The table lists density of states near the Fermi level and distance to the site's neighbours for 6 point defects in crystals that contain boron. We compute all values with PBEsol in GPAW 26.7.0.

| crystal | crystal structure | defect | DOS within 0.4 eV of the Fermi level (states/eV per atom) | mean distance to neighbours (Å) |
|---|---|---|---|---|
| LuNi2B2C | I4/mmm | S-doped, cell of 30 atoms | 0.411 | 1.6811 |
| Mn2B | I4/mcm | S-doped, cell of 24 atoms | 1.041 | 2.2094 |
| YNi2B2C | I4/mmm | 25% Au | 0.465 | 2.2768 |
| WB2 | P6_3/mmc | 25% Ta | 0.262 | 2.3860 |
| AlB2 | P6/mmm | Zn-doped, cell of 24 atoms | 0.127 | 2.3982 |
| Zr2HfMoB8 | Pmmm | 25% Ta | 0.258 | 2.4822 |

We see a general tendency for a higher density of states near the Fermi level to go with a smaller distance to the site's neighbours. Compare S-doped Mn2B with S-doped LuNi2B2C: the density of states near the Fermi level of S-doped Mn2B is higher (1.041 states/eV per atom against 0.411 states/eV per atom), and still its distance to the site's neighbours is larger, at 2.2094 Å against 1.6811 Å. The distance to the site's neighbours spans from 1.6811 Å for S-doped LuNi2B2C to 2.4822 Å for Zr2HfMoB8 with 25% Ta.